### Net spin moment per atom and band gap of crystals that contain nickel

The table lists the net spin moment per atom and band gap of 11 crystals that contain nickel, calculated with PBEsol+U in VASP. These calculations use structures previously relaxed with PBEsol. The mean atomic mass does not come from the calculations. It follows directly from the formula.

```
crystal            net moment per atom (μB)  mean atomic mass (u)  band gap (eV)
Pr2TiNiO6 (Fm-3m)                      0.60                    48            0.0
GdCo3Ni2 (Cmmm)                        1.98                    75            0.0
GdNi5 (P6/mmm)                         0.94                    75            0.0
CdNi2O4 (spinel)                       0.29                    42            0.0
La2CrNiO6 (R-3)                        0.40                    48            0.0
ZnCdNi4O8 (F-43m)                      0.29                    39            0.0
ZnCdNi4O8 (I-4)                        0.29                    39            0.2
NiWO4 (P2/c)                           0.33                    51            2.4
MgTi2NiO6 (R3)                         0.20                    27            3.3
KNiF3 (I4/mcm)                         0.40                    31            4.3
AlNiF5 (Immm)                          0.29                    26            4.8
```

GdCo3Ni2 has the largest net spin moment per atom in the table, at 1.98 μB, and MgTi2NiO6 the smallest, at 0.20 μB. In general, where the mean atomic mass is higher, the net spin moment per atom is larger too. CdNi2O4 and KNiF3 go the other way. CdNi2O4 has the higher mean atomic mass, 42 u against 31 u, and still its net spin moment per atom is smaller, 0.29 μB against 0.40 μB. Averaged over the 7 crystals that contain oxygen, the net spin moment per atom is 0.34 μB. The other crystals average 0.90 μB.